Mean nearest-neighbour distance and minimum direct gap for a set of crystals that contain strontium

Using PBE+D3(BJ) in Quantum ESPRESSO 7.5, I worked out the mean nearest-neighbour distance and minimum direct gap for 8 crystals that contain strontium, and these calculated values make up the table below.

```
crystal	structure	mean nearest-neighbour distance (Å)	minimum direct gap (eV)
SrPbAsBr	Pmm2	2.873	1.1
SrO	NiAs type	2.562	3.2
SrF2	fluorite	2.515	7.0
Sr3BiP	P-6m2	3.033	0.2
Rb4SrSe2F2	P4/mmm	2.886	1.2
SrBiS2F	P4/nmm	2.564	0.9
SrO2	I4/mmm	1.873	3.1
K4SrSe2F2	P4/mmm	2.759	1.3
```

SrF2 comes out with the largest minimum direct gap in the table, 7.0 eV, whilst Sr3BiP has the smallest minimum direct gap, 0.2 eV. The data suggest that the minimum direct gap tends to decrease as the mean nearest-neighbour distance increases, even if not every crystal follows this. Rb4SrSe2F2 goes against this. Its mean nearest-neighbour distance is larger than that of SrBiS2F (2.886 Å against 2.564 Å), yet its minimum direct gap is larger (1.2 eV against 0.9 eV).

Whether each of these crystals can be made is not something this type of calculation can show, and some of them exist only on paper.